Table of net spin moments per atom for crystals of space group Cmcm

Below are net spin moments per atom of 16 crystals of space group Cmcm. We calculated them with the unnamed code at the HSE06 level. All calculations start from structures relaxed with PBEsol. The column for mean atomic mass comes from the formula alone.

| crystal | mean atomic mass (u) | net moment per atom (μB) |
|---|---|---|
| Fe4O5 | 34 | 1.6 |
| Fe4S3F5 | 35 | 1.3 |
| Fe4Se3F5 | 46 | 1.2 |
| CeGdCuO4 | 61 | 1.1 |
| GdYCuO4 | 53 | 1.0 |
| GdScCuO4 | 47 | 1.0 |
| LaGdCuO4 | 61 | 1.0 |
| MnSeO4 | 33 | 0.8 |
| FeSO4 | 25 | 0.7 |
| FeSeO4 | 33 | 0.3 |
| LiCu2F5 | 29 | 0.2 |
| Ti3O5 | 28 | 0.2 |
| CuSeO4 | 34 | 0.2 |
| VSe | 65 | 0.0 |
| MnTe | 91 | 0.0 |
| VTe | 89 | 0.0 |

Among the entries, 5 contain iron. Their net spin moment per atom averages 1.0 μB, while the other crystals average 0.5 μB. The mean atomic mass does not follow the net spin moment per atom in any obvious way.

Not every crystal here is known to be makeable. Calculations like these cannot settle that. Some exist only on paper.